## Density of states near the Fermi level and net spin moment per atom for a set of crystals that contain oxygen

Below are density of states near the Fermi level and net spin moment per atom of 9 crystals that contain oxygen, calculated with r2SCAN using the unnamed plane-wave code.

| crystal | structure | DOS within 0.2 eV of the Fermi level (states/eV per atom) | net moment per atom (μB) |
|---|---|---|---|
| Ni3O | P6_322 | 0.9 | 0.73 |
| FeO | rock salt | 0.6 | 2.00 |
| VNiO3 | R-3 | 0.5 | 0.60 |
| TiFe2BiO6 | R3 | 0.5 | 0.90 |
| TiCr3O6 | R3 | 0.4 | 0.40 |
| BaNi3O4 | Cmmm | 0.4 | 0.25 |
| Ba2NaOsO6 | Fm-3m | 0.4 | 0.10 |
| Sr2TiMoO6 | I4/m | 0.3 | 0.19 |
| Sr2VO4 | I4/mmm | 0.3 | 0.14 |

As a rule, the entries with a larger net spin moment per atom are also those with a higher density of states near the Fermi level. Sr2TiMoO6 and Ba2NaOsO6 go against this: Sr2TiMoO6 has the larger net spin moment per atom of the two (0.19 μB against 0.10 μB), yet its density of states near the Fermi level is lower, 0.3 states/eV per atom against 0.4 states/eV per atom. FeO and Ba2NaOsO6 mark the two ends of the range in net spin moment per atom, with 2.00 μB and 0.10 μB.